We calculate the mean nearest-neighbour distance and band gap of 10 crystals of space group P2_1/m. We use r2SCAN+rVV10 and run the calculations in the unnamed code. The table below shows the results. The column of mean atomic mass needs no calculation. The formula determines it.

```
crystal,mean nearest-neighbour distance (Å),mean atomic mass (u),band gap (eV)
V2O5,1.69,26.0,1.80
TiS3,2.25,36.0,0.49
Al2Ni,2.47,37.6,0.00
Al2Cu,2.58,39.2,0.00
PbSeO3,1.86,66.8,3.47
ZrSe3,2.54,82.0,0.61
GeSnSe2,2.62,87.3,0.85
HfSe3,2.53,103.9,0.52
GeSnTe,2.66,106.3,0.00
Sn2Te,2.80,121.7,0.00
```

As a rule, a larger mean nearest-neighbour distance comes with a higher mean atomic mass. The rule is a tendency, not a law. PbSeO3 has a mean nearest-neighbour distance of 1.86 Å and a mean atomic mass of 66.8 u. Al2Ni has a larger mean nearest-neighbour distance, 2.47 Å. Its mean atomic mass, 37.6 u, is nonetheless lower. This pair goes against the trend. Al2Cu and ZrSe3 have nearly the same mean nearest-neighbour distance, 2.58 Å and 2.54 Å. Their mean atomic mass differs clearly: 39.2 u against 82.0 u.